Calculated shear modulus, elastic constant C33, maximum zone-centre phonon frequency without LO shift and elastic constant C13 for crystals that contain cadmium

We start from a table of 12 crystals that contain cadmium. The columns give the shear modulus, elastic constant C33, maximum zone-centre phonon frequency without LO shift and elastic constant C13, which were obtained from MACE-MPA-0 calculations run in MACE.

```
crystal      structure  shear modulus (GPa)  C33 (GPa)  max. phonon at Γ, no LO shift (cm⁻¹)  C13 (GPa)
TiCdCo6C2       P4/mmm                 87.4     372.57                                 610.2     127.83
Mg4CdO5           I4/m                 88.8     233.73                                 529.4      97.32
GaIn3Cd2O8        R-3m                 46.4     207.03                                 590.2      86.22
ZnBeCdSe3         P3m1                 22.2     116.17                                 510.5      32.98
MgZnCdSe3         P3m1                 26.8     108.30                                 256.5      41.72
Cd4SiSnO8          I-4                 15.3      92.27                                 797.2      58.19
CdSnS3             R-3                 14.9      88.60                                 312.0      36.61
Mg3Cd3SeS5        P3m1                 16.1      85.24                                 360.9      34.39
Cd2Sn2Te3Se     P4/mmm                 19.4      76.15                                 117.4      21.22
CaCdHg6S8        P-42m                 12.4      56.23                                 275.6      41.85
Li6ZnCd           R-3m                  9.5      48.10                                 342.6       3.14
In2CdGeBi4       I-42m                  7.9      35.69                                 160.2      27.51
```

There is a clear tendency here: where the maximum zone-centre phonon frequency without LO shift is higher, the elastic constant C33 is usually higher too. A departure from this is found for Cd4SiSnO8 and Mg4CdO5. Although the maximum zone-centre phonon frequency without LO shift of Cd4SiSnO8 is higher (797.2 cm⁻¹ versus 529.4 cm⁻¹), its elastic constant C33 is lower (92.27 GPa versus 233.73 GPa).